# Table of band gap and effective hole mass for crystals of space group R-3

For 6 crystals of space group R-3, the band gap and effective hole mass were calculated with WC, using FLEUR, and are given below. Before these calculations, all structures had been relaxed with PBE. No calculation was needed for the mean atomic mass, which followed from the formula.

| crystal | band gap (eV) | hole mass (mₑ) | mean atomic mass (u) |
|---|---|---|---|
| Li2TaNbO6 | 2.8 | 1.81 | 38 |
| BePdF6 | 1.5 | 3.07 | 29 |
| La2AlBiO6 | 1.9 | 2.01 | 61 |
| La2YGaO6 | 4.2 | 1.29 | 53 |
| La2GaInO6 | 3.0 | 1.57 | 56 |
| Li2TaSbO6 | 2.9 | 2.22 | 41 |

Crystals with a larger band gap mostly had a smaller effective hole mass. Li2TaSbO6 and Li2TaNbO6 went against this. With a band gap of 2.9 eV, Li2TaSbO6 exceeded Li2TaNbO6, at 2.8 eV, yet the effective hole mass of Li2TaSbO6 was 2.22 mₑ and thus larger than the 1.81 mₑ of Li2TaNbO6.